# Crystals of space group P-4m2, calculated band gaps

The table lists the band gaps of 9 crystals of space group P-4m2, calculated with HSE06@PBE in GPAW 26.7.0. The geometries used here had been relaxed with PBEsol. The column of mean atomic mass follows from composition alone.

| crystal | mean atomic mass (u) | band gap (eV) |
|---|---|---|
| CdSnTe2 | 121.6 | 0.6 |
| In2AsP | 83.9 | 0.8 |
| ZnHgS2 | 82.5 | 1.6 |
| Al3GaSb4 | 79.7 | 1.4 |
| GaInP2 | 61.6 | 1.8 |
| Al2Ga2As3P | 56.1 | 1.9 |
| ZrHfO4 | 55.6 | 6.3 |
| Li2Mg2AsP | 28.1 | 1.9 |
| SiC3 | 16.0 | 2.3 |

Of the crystals listed, ZrHfO4 has the largest band gap (6.3 eV) and CdSnTe2 the smallest band gap (0.6 eV). Where the band gap is larger, the mean atomic mass is usually lower. The tendency does not hold for ZnHgS2 and Al3GaSb4. The band gap of ZnHgS2 is larger, 1.6 eV against 1.4 eV, but its mean atomic mass, 82.5 u, is higher than that of Al3GaSb4, 79.7 u.